Crystals of space group R-3m that contain oxygen: transverse speed of sound, Poisson's ratio and elastic constant C11

For 18 crystals of space group R-3m that contain oxygen, the transverse speed of sound, Poisson's ratio and elastic constant C11 were calculated at the PET-OMAD-S level using UPET 0.3.1. The results are collected in the following table.

```
crystal,transverse speed of sound (km/s),Poisson's ratio,C11 (GPa)
LaCuO2,1.79,0.43,147
PdIrO2,2.11,0.39,258
Ba2CuBrO2,1.63,0.36,68
Ba2CuClO2,1.72,0.36,69
Ba2CuIO2,1.60,0.35,65
GaCuO2,2.97,0.35,235
NaLaO2,3.68,0.33,322
Mg2GaIn3O8,3.16,0.33,229
LiRhO2,2.76,0.32,245
CoPtO2,2.97,0.32,373
YOF,3.41,0.30,227
NaTlO2,2.21,0.29,160
Mg3ZnSi2O8,4.88,0.28,316
NaRhO2,3.33,0.27,271
NaCoO2,4.08,0.26,312
LiCoO2,4.17,0.26,380
RbLaO2,3.29,0.22,180
MgGeO2,4.76,0.19,264
```

Crystals with a higher Poisson's ratio tend to have a lower transverse speed of sound. Compare NaLaO2 and NaTlO2: the Poisson's ratio is 0.33 for NaLaO2 and 0.29 for NaTlO2, so NaLaO2 has the higher Poisson's ratio. Its transverse speed of sound, however, is higher: 3.68 km/s against 2.21 km/s.

These results say nothing about whether each crystal can be made, and some of the crystals are known only from calculations.